### Calculated volume per atom, formation energy and density of crystals that contain sodium

The data set covers 16 crystals that contain sodium. Their volume per atom, formation energy and density are computed values, from SevenNet-l3i5+D3(BJ) calculations run in SevenNet 0.13.0. Please note that the mean atomic mass is fixed by the formula alone and is not one of the calculated quantities.

<table>
<tr><th>crystal</th><th>volume per atom (Å³)</th><th>formation energy (eV/atom)</th><th>mean atomic mass (u)</th><th>density (g/cm³)</th></tr>
<tr><td>NaLiTa2Se6 (R32)</td><td>22.96</td><td>-0.71</td><td>86.6</td><td>6.3</td></tr>
<tr><td>NaCa2Ta3O10 (P4/mmm)</td><td>14.30</td><td>-2.86</td><td>50.4</td><td>5.8</td></tr>
<tr><td>NaBiS2 (I4_1/amd)</td><td>22.75</td><td>-0.87</td><td>74.0</td><td>5.4</td></tr>
<tr><td>Na2NbSbO6 (R-3)</td><td>11.87</td><td>-2.07</td><td>35.7</td><td>5.0</td></tr>
<tr><td>Na3SbSe4 (I-43m)</td><td>24.28</td><td>-0.76</td><td>63.3</td><td>4.3</td></tr>
<tr><td>Na6AgAuO2 (Fm-3m)</td><td>19.34</td><td>-0.77</td><td>47.5</td><td>4.1</td></tr>
<tr><td>Cs2NaLaBr6 (Fm-3m)</td><td>38.39</td><td>-2.09</td><td>90.7</td><td>3.9</td></tr>
<tr><td>NaLaS2 (I4_1/amd)</td><td>24.48</td><td>-1.98</td><td>56.5</td><td>3.8</td></tr>
<tr><td>Cs2NaLaBr5Cl (I4mm)</td><td>37.47</td><td>-2.13</td><td>86.3</td><td>3.8</td></tr>
<tr><td>Na3Li3CdBr8 (C2/m)</td><td>24.37</td><td>-1.62</td><td>56.1</td><td>3.8</td></tr>
<tr><td>Rb2NaScF6 (Fm-3m)</td><td>16.16</td><td>-3.44</td><td>35.3</td><td>3.6</td></tr>
<tr><td>K2Na2GeSe4 (Fddd)</td><td>29.96</td><td>-0.96</td><td>57.0</td><td>3.2</td></tr>
<tr><td>Na2InH4ClO4 (P4/nmm)</td><td>13.14</td><td>-1.40</td><td>22.0</td><td>2.8</td></tr>
<tr><td>RbNaH2O2 (Pm)</td><td>15.82</td><td>-1.32</td><td>23.7</td><td>2.5</td></tr>
<tr><td>NaHO (Pbcm)</td><td>9.59</td><td>-1.40</td><td>13.3</td><td>2.3</td></tr>
<tr><td>Na2HF (P4/mmm)</td><td>12.60</td><td>-1.54</td><td>16.5</td><td>2.2</td></tr>
</table>

There is no discernible trend connecting density with formation energy in this set. The mean formation energy is -0.81 eV/atom for the 3 crystals that contain selenium and -1.81 eV/atom for those that do not.